## A comparison of surface energy and work function for films that contain nitrogen

The table below lists the surface energy and work function of 10 films that contain nitrogen, all of which were calculated with PBEsol in Quantum ESPRESSO 7.5.

```json
[
  {"crystal": "Zr4HfN5(010)", "crystal structure": "Immm", "film": "6.8 Å", "surface energy (J/m²)": 1.626, "work function (eV)": 2.24},
  {"crystal": "Zr3Hf2N5(010)", "crystal structure": "Immm", "film": "9.1 Å", "surface energy (J/m²)": 1.710, "work function (eV)": 2.25},
  {"crystal": "ZrTi4N5(001)", "crystal structure": "I4/m", "film": "6.4 Å", "surface energy (J/m²)": 1.435, "work function (eV)": 2.81},
  {"crystal": "Nb2N(10-10)", "crystal structure": "P-31m", "film": "4.6 Å", "surface energy (J/m²)": 2.879, "work function (eV)": 3.63},
  {"crystal": "Nb3CN2(001)", "crystal structure": "Immm", "film": "4.7 Å", "surface energy (J/m²)": 2.267, "work function (eV)": 3.68},
  {"crystal": "TiMoN2(11-20)", "crystal structure": "P-6m2", "film": "7.1 Å", "surface energy (J/m²)": 2.950, "work function (eV)": 4.09},
  {"crystal": "ZrMo2N3(010)", "crystal structure": "Cmc2_1", "film": "7.5 Å", "surface energy (J/m²)": 1.980, "work function (eV)": 4.14},
  {"crystal": "MoN(11-20)", "crystal structure": "WC type", "film": "8.5 Å", "surface energy (J/m²)": 2.245, "work function (eV)": 4.40},
  {"crystal": "Ta2WCN2(010)", "crystal structure": "Amm2", "film": "5.8 Å", "surface energy (J/m²)": 3.660, "work function (eV)": 4.49},
  {"crystal": "Cd2NF(11-20)", "crystal structure": "R-3m", "film": "3.5 Å", "surface energy (J/m²)": 0.877, "work function (eV)": 4.60}
]
```

At 3.660 J/m², the surface energy of Ta2WCN2(010) is the highest in the table, whereas Cd2NF(11-20) has the lowest surface energy, with 0.877 J/m². For these crystals, the surface energy and the work function vary without any clear connection to each other. If the table is split into the 4 crystals that contain zirconium and the others, the mean surface energy is 1.688 J/m² for the first group and 2.480 J/m² for the second.